The table below lists the minimum optical phonon frequency and minimum direct gap of 12 crystals of space group R3m, all calculated with PBEsol+D3 in SIESTA 5.4.2.

| crystal | min. optical phonon at Γ (cm⁻¹) | minimum direct gap (eV) |
|---|---|---|
| MgGaInSe4 | 19 | 0.1 |
| InSe | 38 | 0.2 |
| BiSbTeSe2 | 59 | 0.3 |
| ZnSnSe2 | 36 | 0.4 |
| Al2BiSb | 39 | 0.5 |
| AlInAs2 | 51 | 0.7 |
| InSbTeSe2 | 61 | 0.8 |
| InBiTeSe2 | 55 | 1.1 |
| ZnCd3SeS3 | 44 | 1.3 |
| Al2TeSe | 54 | 1.3 |
| AgBiPCl | 70 | 1.3 |
| Al2SeS | 73 | 2.4 |

The minimum optical phonon frequency follows the minimum direct gap fairly well here. In most pairs of crystals, the one with the larger minimum direct gap also has the higher minimum optical phonon frequency. Not every pair follows this pattern. Compare ZnCd3SeS3 and BiSbTeSe2: ZnCd3SeS3 has the larger minimum direct gap, 1.3 eV to 0.3 eV, and still its minimum optical phonon frequency, 44 cm⁻¹, is lower than the 59 cm⁻¹ of BiSbTeSe2. Al2SeS stands out with the largest minimum direct gap in the table (2.4 eV), while the smallest minimum direct gap belongs to MgGaInSe4 (0.1 eV).